We calculate the maximum zone-centre phonon frequency without LO shift and volume per atom of 10 crystals that contain germanium with SevenNet-0+D3(BJ), running SevenNet, and collect the results in this table. Unlike the other columns, the mean atomic mass follows from the formula rather than from the calculations.

| crystal | structure | max. phonon at Γ, no LO shift (cm⁻¹) | mean atomic mass (u) | volume per atom (Å³) |
|---|---|---|---|---|
| TiNiGe | half-Heusler | 231.95 | 60 | 14.761 |
| ZrHfGeSnO8 | I-4 | 713.18 | 49 | 11.095 |
| GeSnO4 | Cmmm | 775.57 | 43 | 10.972 |
| HfGeO4 | Cmmm | 784.81 | 53 | 11.040 |
| SiGe5N8 | F-43m | 801.16 | 36 | 9.756 |
| ZrHfGe2O8 | C222 | 855.18 | 45 | 12.649 |
| Si2GeSnO8 | Cmm2 | 871.44 | 31 | 9.363 |
| ZrSi2GeO8 | I-4 | 885.69 | 29 | 9.317 |
| SiGeO4 | Cmmm | 892.95 | 27 | 8.720 |
| Ge3CO8 | C2 | 1032.20 | 30 | 12.351 |

A higher mean atomic mass generally goes with a lower maximum zone-centre phonon frequency without LO shift in this table. Compare HfGeO4 with ZrHfGeSnO8: HfGeO4 has a higher mean atomic mass (53 u against 49 u), and still its maximum zone-centre phonon frequency without LO shift is higher (784.81 cm⁻¹ against 713.18 cm⁻¹). The maximum zone-centre phonon frequency without LO shift ranges from 231.95 cm⁻¹ for TiNiGe to 1032.20 cm⁻¹ for Ge3CO8.